## Minimum direct gaps of crystals that contain boron: calculated values

We calculated the minimum direct gaps of 6 crystals that contain boron with WC, running ABINIT, and the values are set out in the table below. The crystal structures had been relaxed beforehand with PBEsol. The mean atomic mass was derived from the formula of each crystal rather than from the calculations.

| crystal | structure | mean atomic mass (u) | minimum direct gap (eV) |
|---|---|---|---|
| LiAgB2H8 | P3m1 | 12.04 | 3.52 |
| AlBN2 | P-4m2 | 16.45 | 2.98 |
| B2PN | P3m1 | 16.65 | 0.93 |
| CuAgB2H8 | P3m1 | 16.76 | 2.55 |
| AlBP2 | P-4m2 | 24.93 | 0.60 |
| GaBSbP | P3m1 | 58.32 | 0.82 |

The minimum direct gap and the mean atomic mass largely ran against each other: a larger minimum direct gap usually came with a lower mean atomic mass. One exception was CuAgB2H8: its minimum direct gap was larger than that of B2PN (2.55 eV against 0.93 eV), yet its mean atomic mass, 16.76 u, was higher than the 16.65 u of B2PN. The values of the minimum direct gap spanned the range between AlBP2, with 0.60 eV, and LiAgB2H8, with 3.52 eV. The mean minimum direct gap was 0.78 eV for the 3 crystals that contain phosphorus and 3.02 eV for the others.